Table of volumes per atom for crystals of three elements

Below are 7 crystals of three elements. Their volumes per atom were computed at the r2SCAN level with GPAW. The mean atomic masses require no calculation. They are taken from the formulas.

```
crystal   structure  volume per atom (Å³)  mean atomic mass (u)
LiHF2          R-3m                   8.5                 11.49
Si3SnO8        C2/m                   8.8                 27.58
Nb2CN         P-3m1                  10.9                 52.96
Al4As3N       Pm-3m                  16.0                 43.34
Ge2TeS           Cm                  24.6                 76.23
Ag2PdBr4     P4/mmm                  26.4                 91.68
Al5Sb4As         Cm                  28.0                 69.69
```

Look at the column for the volume per atom. Its largest entry, 28.0 Å³, is that of Al5Sb4As. Its smallest entry, 8.5 Å³, is that of LiHF2. Next we compare the volume per atom with the mean atomic mass. Crystals with a larger volume per atom mostly have a higher mean atomic mass as well. Al4As3N and Nb2CN run against this tendency. Although Al4As3N has the larger volume per atom (16.0 Å³, compared with 10.9 Å³ for Nb2CN), its mean atomic mass of 43.34 u is lower than the 52.96 u of Nb2CN.